**Crystals of space group I-4 that contain sulfur and their mean nearest-neighbour distance, band gap, effective hole mass and formation energy**

We calculate the mean nearest-neighbour distance, band gap, effective hole mass and formation energy of 11 crystals of space group I-4 that contain sulfur with r2SCAN in VASP, and the following table reports the results.

```
crystal     mean nearest-neighbour distance (Å)  band gap (eV)  hole mass (mₑ)  formation energy (eV/atom)
Cu2ZnSnS4                                 2.322           0.51           0.322                      -0.584
Ga2CuAuS4                                 2.319           0.81           0.433                      -0.582
ScTlAg2S4                                 2.495           1.16           1.946                      -0.750
Cd4TeSeS2                                 2.603           1.18           0.298                      -0.711
TiSnS4                                    2.297           1.30           0.942                      -0.834
MgCuAgSiS4                                2.251           1.94           0.737                      -0.809
MgCd4S5                                   2.497           1.99           0.442                      -0.967
InAsS4                                    2.228           2.27           0.972                      -0.331
Al2HgS4                                   2.302           2.49           1.578                      -0.996
K2GaInS4                                  2.525           2.74           0.820                      -1.163
ZnAlGaS4                                  2.276           3.52           0.563                      -1.054
```

The formation energy and the band gap largely run against each other: where the formation energy is higher, the band gap is usually smaller. Compare InAsS4 with ScTlAg2S4. The formation energy of InAsS4 is higher (-0.331 eV/atom against -0.750 eV/atom), while its band gap is larger (2.27 eV against 1.16 eV). The band gap spans a range from 0.51 eV for Cu2ZnSnS4 to 3.52 eV for ZnAlGaS4.